**Crystals that contain antimony: maximum atomic spin moment and Fermi velocity**

I calculated the maximum atomic spin moment and Fermi velocity for 13 crystals that contain antimony with PBE, using VASP 6.6.1, and put the results in the table below.

```
crystal     structure  max. spin moment of an atom (μB)  mean Fermi velocity (×10⁵ m/s)
TmSb        rock salt                             1.446                            1.06
VNi2Sb        Heusler                             1.503                            2.02
Cr2SbP          P-6m2                             2.337                            2.65
ErSb        rock salt                             2.557                            0.79
ErNiSb   half-Heusler                             2.638                            0.99
CrWSb2          P-3m1                             3.010                            2.58
VMnSb2          P-3m1                             3.069                            2.38
MnWSb2          P-3m1                             3.141                            1.75
MnCoSb   half-Heusler                             3.209                            3.29
Mn2PbSb         P-6m2                             3.323                            4.90
MnCuSb   half-Heusler                             3.959                            5.55
EuSnSbN          P3m1                             6.563                            3.33
GdYSb2           R-3m                             6.777                            5.45
```

As a rule, a higher Fermi velocity goes along with a larger maximum atomic spin moment in this table, though it doesn't hold for every pair. Cr2SbP doesn't fit that tendency. Its Fermi velocity is higher than that of MnWSb2 (2.65 ×10⁵ m/s against 1.75 ×10⁵ m/s), yet its maximum atomic spin moment is smaller (2.337 μB against 3.141 μB). The same thing happens with VNi2Sb and ErNiSb. The Fermi velocity of VNi2Sb is higher than that of ErNiSb (2.02 ×10⁵ m/s vs. 0.99 ×10⁵ m/s), yet its maximum atomic spin moment is smaller (1.503 μB vs. 2.638 μB). A similar Fermi velocity doesn't mean a similar maximum atomic spin moment here. MnCuSb and GdYSb2 have 5.55 ×10⁵ m/s and 5.45 ×10⁵ m/s, but 3.959 μB and 6.777 μB.